**How films with (311) faces compare: surface energy and work function**

We calculated the surface energy and work function of 6 films with (311) faces. The method was PBEsol, and the program was Quantum ESPRESSO. The results fill the table below.

```
crystal	crystal structure	film	surface energy (J/m²)	work function (eV)
Rh(311)	fcc	8.0 Å	2.94	5.0
SrB6(311)	Pm-3m	6.3 Å	2.58	3.8
Pd(311)	fcc	10.5 Å	1.98	5.0
NiSi2(311)	fluorite	8.1 Å	1.56	5.0
Au(311)	fcc	6.2 Å	1.23	5.2
Sr(311)	bcc	6.5 Å	0.45	2.6
```

The surface energy and the work function show no clear link in this table.